For 9 crystals that contain cadmium, the table gives Poisson's ratio, transverse speed of sound and shear modulus. The values come from SevenNet-0 calculations that I run in SevenNet. I include the mean atomic mass for comparison, but it comes straight from the formula, not from the calculations.

<table>
<tr><th>crystal</th><th>structure</th><th>mean atomic mass (u)</th><th>Poisson's ratio</th><th>transverse speed of sound (km/s)</th><th>shear modulus (GPa)</th></tr>
<tr><td>Cd2Co6CN</td><td>P4/mmm</td><td>60.44</td><td>0.327</td><td>2.713</td><td>66.54</td></tr>
<tr><td>Zn2CdCo6Si3</td><td>Cmmm</td><td>56.75</td><td>0.371</td><td>2.638</td><td>54.50</td></tr>
<tr><td>CaMg2ZnCd2O6</td><td>Cm</td><td>39.57</td><td>0.371</td><td>2.466</td><td>27.21</td></tr>
<tr><td>TaCdO3</td><td>cubic perovskite</td><td>68.27</td><td>0.376</td><td>2.313</td><td>46.74</td></tr>
<tr><td>GaCdCuS3</td><td>Cm</td><td>56.98</td><td>0.340</td><td>2.231</td><td>22.12</td></tr>
<tr><td>CdF2</td><td>fluorite</td><td>50.14</td><td>0.397</td><td>1.792</td><td>19.45</td></tr>
<tr><td>Cd2Pb3Se5</td><td>C2/m</td><td>124.13</td><td>0.309</td><td>1.667</td><td>20.82</td></tr>
<tr><td>Cd3HgSe2S2</td><td>P3m1</td><td>94.99</td><td>0.368</td><td>1.551</td><td>13.40</td></tr>
<tr><td>Cd2Pb3Te2Se3</td><td>C2/m</td><td>133.85</td><td>0.303</td><td>1.546</td><td>17.91</td></tr>
</table>

Crystals with a higher transverse speed of sound mostly have a higher shear modulus as well, though not without exception. Compare CaMg2ZnCd2O6 with TaCdO3. The transverse speed of sound is 2.466 km/s for CaMg2ZnCd2O6 and 2.313 km/s for TaCdO3. The shear modulus is 27.21 GPa and 46.74 GPa. So CaMg2ZnCd2O6 has the higher transverse speed of sound and yet the lower shear modulus.